Point defects in crystals that contain nitrogen: distance to the site's neighbours, change in volume per atom and substitution energy

For 15 point defects in crystals that contain nitrogen, the distance to the site's neighbours, change in volume per atom and substitution energy given below were calculated at the PET-MAD-S 1.6 level using UPET 0.3.1.

<table>
<tr><th>crystal</th><th>crystal structure</th><th>defect</th><th>mean distance to neighbours (Å)</th><th>change in volume (%)</th><th>substitution energy (eV)</th></tr>
<tr><td>AlGaAsN</td><td>R3m</td><td>Sn-doped, cell of 28 atoms</td><td>2.6009</td><td>3.83</td><td>1.49</td></tr>
<tr><td>HfTi2CN2</td><td>Imm2</td><td>Pb-doped, cell of 30 atoms</td><td>2.3518</td><td>3.81</td><td>7.78</td></tr>
<tr><td>NbN</td><td>NiAs type</td><td>Se-doped, cell of 36 atoms</td><td>2.4357</td><td>3.73</td><td>5.11</td></tr>
<tr><td>Hf2TiCN2</td><td>P3m1</td><td>Cl-doped, cell of 24 atoms</td><td>2.4326</td><td>3.49</td><td>2.18</td></tr>
<tr><td>HfTi3CN3</td><td>P4/mmm</td><td>S-doped, cell of 32 atoms</td><td>2.4036</td><td>3.22</td><td>1.42</td></tr>
<tr><td>InN</td><td>wurtzite</td><td>Cl-doped, cell of 36 atoms</td><td>2.6173</td><td>3.16</td><td>-0.36</td></tr>
<tr><td>WMoN2</td><td>P6_3/mmc</td><td>Sb-doped, cell of 32 atoms</td><td>2.3392</td><td>2.28</td><td>4.63</td></tr>
<tr><td>In8As5N3</td><td>I-4m2</td><td>Sb-doped, cell of 32 atoms</td><td>2.7006</td><td>1.57</td><td>0.96</td></tr>
<tr><td>VMo3N4</td><td>P-3m1</td><td>Nb-doped, cell of 32 atoms</td><td>2.1808</td><td>1.48</td><td>0.42</td></tr>
<tr><td>Ga4PN3</td><td>P-43m</td><td>Se-doped, cell of 32 atoms</td><td>2.3344</td><td>0.84</td><td>0.02</td></tr>
<tr><td>Ta2NbN3</td><td>P-6</td><td>Zr-doped, cell of 36 atoms</td><td>2.0939</td><td>0.53</td><td>-0.65</td></tr>
<tr><td>ZrTiN2</td><td>R-3m</td><td>Mo-doped, cell of 28 atoms</td><td>2.2099</td><td>0.10</td><td>3.19</td></tr>
<tr><td>Hf2TiN3</td><td>I4/mmm</td><td>Nb-doped, cell of 30 atoms</td><td>2.2585</td><td>-0.45</td><td>1.31</td></tr>
<tr><td>Zr2TaNbN4</td><td>Pmm2</td><td>Ti-doped, cell of 32 atoms</td><td>2.2077</td><td>-0.58</td><td>-1.00</td></tr>
<tr><td>Ta3CN2</td><td>R32</td><td>Mo-doped, cell of 24 atoms</td><td>2.2216</td><td>-0.60</td><td>1.06</td></tr>
</table>

In terms of distance to the site's neighbours, Sb-doped In8As5N3 (2.7006 Å) and Zr-doped Ta2NbN3 (2.0939 Å) mark the two ends of the range. As a rule, though not without exception, the crystals with a larger change in volume per atom also show a larger distance to the site's neighbours. The tendency does not hold for Pb-doped HfTi2CN2 compared with Sb-doped In8As5N3. Although the change in volume per atom of Pb-doped HfTi2CN2 is larger, 3.81 % as opposed to 1.57 %, its distance to the site's neighbours of 2.3518 Å is smaller than the 2.7006 Å of Sb-doped In8As5N3. The comparison of Nb-doped VMo3N4 with Nb-doped Hf2TiN3 yields a further exception. Of the two, Nb-doped VMo3N4 has the larger change in volume per atom, 1.48 % as opposed to -0.45 %. Its distance to the site's neighbours, however, is smaller: 2.1808 Å for Nb-doped VMo3N4 against 2.2585 Å for Nb-doped Hf2TiN3. Of the crystals listed, 3 contain tantalum. Their mean distance to the site's neighbours is 2.1744 Å, while that of the others is 2.4054 Å. The defects considered are neutral. Their energies are given for exchange of atoms with the pure elements.